**Worked example: maximum atomic spin moment and gap between filled and empty levels of point defects in crystals that contain mercury**

Consider the 9 point defects in crystals that contain mercury in the table below, whose maximum atomic spin moment and gap between filled and empty levels have been obtained from PBE+D3(BJ) calculations run in VASP 6.6.1.

| crystal | crystal structure | defect | max. spin moment of an atom (μB) | gap between filled and empty levels (eV) |
|---|---|---|---|---|
| CdHgI2Br2 | P-4m2 | Te-doped, cell of 24 atoms | 0.43 | 0.160 |
| HgO | P3_221 | N-doped, −0.75% biaxial strain in the (0001) plane, cell of 24 atoms | 0.52 | 0.470 |
| HgS | P3_221 | N-doped, cell of 24 atoms | 0.58 | 0.494 |
| HgIBr | P-4m2 | 12.5% Te | 0.36 | 0.164 |
| Hg2GeO4 | Fddd | Hg-on-Ge antisite, cell of 28 atoms | 0.18 | 0.087 |
| MgHgI4 | P2_1/m | I-on-Hg antisite, cell of 24 atoms | 0.22 | 0.000 |
| CdHgBr4 | P-4m2 | S-doped, +0.75% biaxial strain in the (001) plane, cell of 24 atoms | 0.45 | 0.172 |
| Hg2SiO4 | Fddd | Hg vacancy, cell of 27 atoms | 0.28 | 0.000 |
| Hg3AsSe4I | P6_3mc | P-doped, cell of 36 atoms | 0.15 | 0.059 |

If we order the crystals by gap between filled and empty levels, the maximum atomic spin moment mostly increases along the list, so a larger gap between filled and empty levels tends to come with a larger maximum atomic spin moment. A case that runs against it is the Hg-on-Ge antisite in Hg2GeO4, whose gap between filled and empty levels of 0.087 eV exceeds the 0.000 eV of the Hg vacancy in Hg2SiO4, while its maximum atomic spin moment of 0.18 μB is smaller than the value for the Hg vacancy in Hg2SiO4, 0.28 μB.